## Computed Debye temperature and elastic constant C11 of crystals of four elements

The table lists the Debye temperature and elastic constant C11 of 14 crystals of four elements, which we calculate with PBE in GPAW.

| crystal | elastic Debye temperature (K) | C11 (GPa) |
|---|---|---|
| TiNbAlC (P-6m2) | 637 | 316.2 |
| SrTi2SnO6 (Fm-3m) | 608 | 299.7 |
| NbMnAlCo (F-43m) | 548 | 352.8 |
| Ba2ZrTiO6 (P4mm) | 518 | 282.6 |
| Ba2TiTaO6 (Fm-3m) | 510 | 294.8 |
| Sc2AlBiO6 (R-3) | 509 | 297.9 |
| CaMgTi2P4 (P4/mmm) | 496 | 194.9 |
| ZrTiPb2O6 (P4/mmm) | 452 | 277.9 |
| SrMoGeO6 (P312) | 399 | 208.6 |
| Sr2TiPbO6 (P4mm) | 372 | 212.9 |
| CdMoSnO6 (P312) | 331 | 209.7 |
| CaGa2GeTe (P6_3mc) | 253 | 81.6 |
| Mg3TeSeS (P3m1) | 247 | 68.4 |
| Tl2SnAs2S6 (P-3) | 172 | 66.9 |

Sorting by Debye temperature, we find that the elastic constant C11 mostly rises along with it. A comparison of CaMgTi2P4 and Sr2TiPbO6 runs against this tendency. CaMgTi2P4 has the higher Debye temperature of the two (496 K against 372 K), while its elastic constant C11 (194.9 GPa) is lower than that of Sr2TiPbO6 (212.9 GPa). Ba2ZrTiO6 and Sc2AlBiO6 contradict the tendency too. The Debye temperature is 518 K for Ba2ZrTiO6 and 509 K for Sc2AlBiO6, so Ba2ZrTiO6 has the higher Debye temperature, yet the elastic constant C11 of Ba2ZrTiO6, at 282.6 GPa, is lower than the value of 297.9 GPa for Sc2AlBiO6.

Calculations of this kind leave open whether each crystal can actually be made, and some of the crystals exist only on paper.